The table below lists the band gap and maximum atomic spin moment of 7 crystals that contain nickel, all calculated with HSE06 in VASP 6.6.1. The crystal structures used here had been relaxed beforehand with another method, r2SCAN+rVV10.

```
crystal     structure  band gap (eV)  max. spin moment of an atom (μB)
NiSb2F12          P-1          5.698                              1.81
NiH2O2          P-3m1          4.770                              1.73
NiH2O2           P3m1          4.502                              1.71
NiO         rock salt          2.999                              1.74
NiPS3            C2/m          2.832                              1.50
Ni2P2Se3S3         R3          2.498                              1.47
NiPSe3            R-3          2.473                              1.44
```

As a rule, though not without exceptions, a larger band gap goes together with a larger maximum atomic spin moment in this table. NiH2O2 (P-3m1) and NiO go against this tendency. NiH2O2 (P-3m1) has the larger band gap (4.770 eV against 2.999 eV), yet its maximum atomic spin moment is smaller: 1.73 μB against 1.74 μB. Averaging the maximum atomic spin moment over the 3 crystals that contain phosphorus gives 1.47 μB, compared with 1.75 μB for the rest.